Table of transverse speed of sound and density for crystals that contain zinc

For 20 crystals that contain zinc, the transverse speed of sound and density were calculated with PET-OMat-S using UPET. The results are given in the table.

```
crystal       structure  transverse speed of sound (km/s)  density (g/cm³)
MgZn3Si4N8           P1                               5.1              4.3
Mg3ZnO4           Pm-3m                               4.9              4.3
ZnS            wurtzite                               3.0              4.0
ZnSiSbP            Pmm2                               2.7              4.3
Zn5CdSeS5          P3m1                               2.6              4.3
Zn2Sn2As3P           C2                               2.5              5.1
Zn2Ge2Sb3P           C2                               2.3              5.2
ZnCuS2            P-4m2                               2.2              4.2
Zn3Te2Se           C222                               2.1              5.9
Zn2Cd4Se3S3        P3m1                               2.0              4.9
Zn3GaNi3As         Amm2                               1.9              8.1
Li6ZnGa2           C2/m                               1.9              2.6
ZnBeCd3Te4Se       C222                               1.9              5.4
MgZnCd2Te3Se         Pm                               1.8              5.0
Zn2HgTe2S          P3m1                               1.7              6.0
ZnCd3Te4           P3m1                               1.6              5.5
Ac2ZnGe         Heusler                               1.6              8.3
ZnCd7Te8           P3m1                               1.6              5.5
Th2Zn            I4/mcm                               1.5             10.8
Zn2Pb3Se2S3          Cm                               1.4              5.9
```

A higher transverse speed of sound is mostly accompanied by a lower density in this table. Although the transverse speed of sound of Zn2Sn2As3P (2.5 km/s) is higher than that of Li6ZnGa2 (1.9 km/s), the density of Zn2Sn2As3P (5.1 g/cm³) is higher than that of Li6ZnGa2 (2.6 g/cm³). The density ranges from 2.6 g/cm³ for Li6ZnGa2 to 10.8 g/cm³ for Th2Zn.